Calculated volume per atom, elastic constant C13, bulk modulus and elastic constant C33 of crystals of space group R3m

Listed: 12 crystals of space group R3m, with their volume per atom, elastic constant C13, bulk modulus and elastic constant C33 from MACE-MPA-0 calculations in MACE.

| crystal | volume per atom (Å³) | C13 (GPa) | bulk modulus (GPa) | C33 (GPa) |
|---|---|---|---|---|
| TaCuWMo3 | 15.8 | 161 | 243 | 389 |
| Ni2PdPt | 13.5 | 133 | 202 | 307 |
| CoNi2Cu | 11.2 | 100 | 188 | 345 |
| Sc2Hf3PC4 | 13.7 | 112 | 182 | 303 |
| Al3B2Sb2As3 | 21.6 | 52 | 78 | 152 |
| In7As2P5 | 27.5 | 40 | 64 | 113 |
| InBSbAs | 23.9 | 39 | 56 | 101 |
| GaInSbN | 22.2 | 40 | 55 | 103 |
| Be3HgTe2S2 | 21.7 | 31 | 55 | 123 |
| Ga2InB2Sb5 | 26.1 | 41 | 54 | 117 |
| GaIn4As5 | 28.6 | 32 | 53 | 97 |
| In2CS | 21.3 | 3 | 26 | 27 |

The volume per atom is largest for GaIn4As5 (28.6 Å³) and smallest for CoNi2Cu (11.2 Å³). In most cases, the crystal with the larger volume per atom has the lower elastic constant C33. An exception: the volume per atom of Ga2InB2Sb5 is larger than that of In2CS (26.1 Å³ against 21.3 Å³), but its elastic constant C33 is higher (117 GPa against 27 GPa). Mean volume per atom: 24.9 Å³ for the 6 crystals that contain indium, 16.2 Å³ for the rest.